## A table of films with (110) faces with density of states near the Fermi level and surface energy

Here are 9 films with (110) faces. We calculated their density of states near the Fermi level and surface energy with PBEsol, using SIESTA.

```
crystal,crystal structure,film,DOS within 0.2 eV of the Fermi level (states/eV per atom),surface energy (J/m²)
ScTaGa2As2(110),F222,8.8 Å,0.295,0.860
ZnCu(110),CsCl type,8.2 Å,0.302,1.859
Cu(110),fcc,8.9 Å,0.271,2.339
Hf2ZnRe(110),Heusler,6.9 Å,0.691,2.351
Al4GaCo5(110),P4/mmm,8.0 Å,0.764,2.410
FeNi5(110),Pmmm,4.0 Å,1.424,2.613
V(110),bcc,10.5 Å,1.594,2.845
WMoSi4(110),Cmme,7.8 Å,0.446,2.902
BeCo2Si(110),Heusler,3.8 Å,0.926,3.083
```

The surface energy runs from 0.860 J/m² for ScTaGa2As2(110) up to 3.083 J/m² for BeCo2Si(110). Now compare the density of states near the Fermi level with the surface energy. A higher density of states near the Fermi level mostly comes with a higher surface energy. Here's an exception. The density of states near the Fermi level of Al4GaCo5(110), 0.764 states/eV per atom, is higher than the 0.446 states/eV per atom of WMoSi4(110). Even so, the surface energy of Al4GaCo5(110) is lower: 2.410 J/m², where WMoSi4(110) has 2.902 J/m².